Crystals that contain platinum compared by density and mean nearest-neighbour distance

This table covers 12 crystals that contain platinum. Their density and mean nearest-neighbour distance were calculated in UPET at the PET-MAD-S 1.6 level. No calculation is needed for the mean atomic mass, which the formula fixes.

| crystal | density (g/cm³) | mean nearest-neighbour distance (Å) | mean atomic mass (u) |
|---|---|---|---|
| BaPtSn (P-6m2) | 8.3 | 2.98 | 150 |
| K2PtC2 (P-3m1) | 4.2 | 2.10 | 59 |
| Rb2PtSi2 (P-3m1) | 3.4 | 2.72 | 84 |
| Mg2PdPt (C2/m) | 9.0 | 2.68 | 88 |
| ZnIn2Pt (P4/mmm) | 11.0 | 2.77 | 123 |
| Pt6Si5 (P2_1/m) | 12.8 | 2.40 | 119 |
| CuPtAsS2 (Cmc2_1) | 7.5 | 2.30 | 80 |
| PtBiTe (P2_13) | 11.6 | 2.78 | 177 |
| Cs2PtC2 (P-3m1) | 5.6 | 2.23 | 97 |
| Ni3PtSi4 (Pmc2_1) | 7.9 | 2.29 | 60 |
| Pt3IrMo4 (Pmm2) | 16.0 | 2.74 | 145 |
| SrZrPt4 (F-43m) | 14.3 | 2.85 | 160 |

The highest density in the table belongs to Pt3IrMo4 (16.0 g/cm³), the lowest to Rb2PtSi2 (3.4 g/cm³). Crystals with a higher density tend to have a higher mean atomic mass as well.

Despite a density of 12.8 g/cm³, higher than the 8.3 g/cm³ of BaPtSn, Pt6Si5 has a mean atomic mass of 119 u, which is lower than the 150 u of BaPtSn. Although the atoms of BaPtSn are heavier than those of Pt6Si5, BaPtSn is less dense, because each atom occupies more volume: 30.20 Å³ against 15.41 Å³. Another exception is Pt3IrMo4. Compared with PtBiTe, it has a higher density, 16.0 g/cm³ against 11.6 g/cm³, yet a mean atomic mass that is lower, 145 u against 177 u. Despite heavier atoms, PtBiTe is less dense than Pt3IrMo4. Each atom takes up 25.38 Å³, against 15.02 Å³, and that accounts for the difference.